**Calculated gap between filled and empty levels and maximum atomic spin moment of point defects in crystals that contain chlorine**

The table gives the gap between filled and empty levels and maximum atomic spin moment calculated for 12 point defects in crystals that contain chlorine. The calculations were performed with GPAW 26.7.0 at the PBE level.

```
crystal   crystal structure                                                            defect  gap between filled and empty levels (eV)  max. spin moment of an atom (μB)
CoCl2                 I-42d                                        In-doped, cell of 30 atoms                                      0.28                              2.26
RbVCl3             P6_3/mmc                                                           16.7% S                                      0.00                              2.13
Rb2TiCl6              Fm-3m                                         W-doped, cell of 36 atoms                                      0.00                              1.30
TiCl3                     –                                 Hg-doped, sheet, cell of 32 atoms                                      0.04                              0.73
MgZnCl4                   –                                                     25% Cu, sheet                                      0.55                              0.52
MgCl2              P4_2/mnm  S-doped, −1% biaxial strain in the (001) plane, cell of 24 atoms                                      1.03                              0.46
LiCl               wurtzite                                        Se-doped, cell of 36 atoms                                      0.41                              0.35
Na4BrCl3               Immm                16.7% Se, −0.75% biaxial strain in the (100) plane                                      0.00                              0.34
PbClF                P4/nmm                 12.5% In, −1.5% biaxial strain in the (001) plane                                      0.38                              0.30
BaClF                P4/nmm                                      Ba vacancy, cell of 23 atoms                                      0.00                              0.14
KAuCl4               P2_1/c                                        Zn-doped, cell of 24 atoms                                      0.09                              0.10
KCl               rock salt                                       K vacancy, cell of 31 atoms                                      0.00                              0.05
```

No consistent trend linking the gap between filled and empty levels to the maximum atomic spin moment can be identified from the values listed. Among the crystals considered, In-doped CoCl2 has the largest maximum atomic spin moment, at 2.26 μB, while the smallest maximum atomic spin moment, 0.05 μB, is obtained for the K vacancy in KCl.